For 16 crystals of three elements, the shear modulus and elastic constant C11 come from calculations with rigid-ion Morse in LAMMPS 22 Jul 2025. The table collects them. The mean atomic mass column is not computed. It is fixed by the chemical formula.

\begin{tabular}{lrrrr}
\hline
crystal & structure & shear modulus (GPa) & C11 (GPa) & mean atomic mass (u) \\
\hline
Mg4MnO5 & I4/mmm & 94.9 & 285.9 & 23.2 \\
Mg3ZnO4 & P4/mmm & 103.5 & 313.5 & 25.3 \\
Ca4ZnO5 & I4/m & 69.8 & 245.7 & 30.6 \\
Sc4Zr3O12 & R-3 & 111.0 & 387.5 & 34.0 \\
Mn3Co2O5 & R-3m & 81.4 & 246.9 & 36.3 \\
CaZn2O3 & I-4m2 & 9.5 & 169.8 & 36.5 \\
SrTiO3 & P4/mbm & 96.3 & 255.1 & 36.7 \\
Sr3Al2O6 & I4/mmm & 35.8 & 157.9 & 37.5 \\
Zn2Ni3O5 & R-3m & 115.0 & 347.7 & 38.7 \\
ZnCoO2 & P3m1 & 36.1 & 190.8 & 39.1 \\
ZrCoO3 & R-3 & 54.6 & 274.3 & 39.6 \\
ZrZnO3 & R-3 & 48.0 & 283.7 & 40.9 \\
SrZn3O4 & R-3m & 73.4 & 222.2 & 43.5 \\
BaSr2O3 & P-3m1 & 36.6 & 113.9 & 60.1 \\
BaSnO3 & R-3 & 44.0 & 179.7 & 60.8 \\
Ba3SnO5 & I4/mcm & 30.5 & 81.2 & 67.9 \\
\hline
\end{tabular}

As a tendency, the shear modulus is higher in crystals whose elastic constant C11 is higher. ZrZnO3 and Mn3Co2O5 break the tendency. With 283.7 GPa, ZrZnO3 has a higher elastic constant C11 than Mn3Co2O5, which has 246.9 GPa. Yet the shear modulus of ZrZnO3, 48.0 GPa, is lower than that of Mn3Co2O5, 81.4 GPa. Likewise, CaZn2O3 and BaSr2O3 run against the tendency. For CaZn2O3, the elastic constant C11 is 169.8 GPa and the shear modulus is 9.5 GPa. For BaSr2O3, the values are 113.9 GPa and 36.6 GPa. So CaZn2O3 has the higher elastic constant C11 but the lower shear modulus. Of the crystals in the table, 3 contain barium. They average 37.0 GPa in shear modulus. The remaining crystals average 71.5 GPa.